### Crystals that contain oxygen compared by band gap, mean nearest-neighbour distance and density

This table gives calculated band gap, mean nearest-neighbour distance and density of 12 crystals that contain oxygen. The calculations were done with revTPSS in VASP.

```
crystal           structure  band gap (eV)  mean nearest-neighbour distance (Å)  density (g/cm³)
TiTa2WO8                 Pm           0.00                                1.998            8.713
CdO               rock salt           0.00                                2.365            8.058
VAg3O4                 C2/c           0.74                                1.928            6.423
ScBO3                  R-3c           4.42                                1.538            3.377
SiO2                    R32           5.93                                1.626            2.039
LaTaO4                P-4m2           2.02                                2.170            8.463
BaNbO3     cubic perovskite           0.00                                2.221            6.694
BaBiO3                 C2/m           0.00                                2.276            7.844
Cu2O                  Pn-3m           0.51                                1.850            6.090
ZrHfO4                P-4m2           4.35                                2.076            8.278
Ag3AsO4               P-43n           0.00                                1.969            6.636
ScAlGa2O6                R3           3.67                                1.934            5.074
```

In general, the mean nearest-neighbour distance decreases as the band gap increases, though not in every case. Compare ZrHfO4 and Cu2O. With 4.35 eV, the band gap of ZrHfO4 is larger than the 0.51 eV of Cu2O, yet its mean nearest-neighbour distance, 2.076 Å, is larger than 1.850 Å.

The tendency likewise fails for LaTaO4 and Ag3AsO4. With 2.02 eV against 0.00 eV, LaTaO4 has the larger band gap, while its mean nearest-neighbour distance (2.170 Å) is larger than that of Ag3AsO4 (1.969 Å). Similar band gap does not mean similar mean nearest-neighbour distance: ScBO3 and ZrHfO4 have band gaps of 4.42 eV and 4.35 eV, yet mean nearest-neighbour distances of 1.538 Å and 2.076 Å.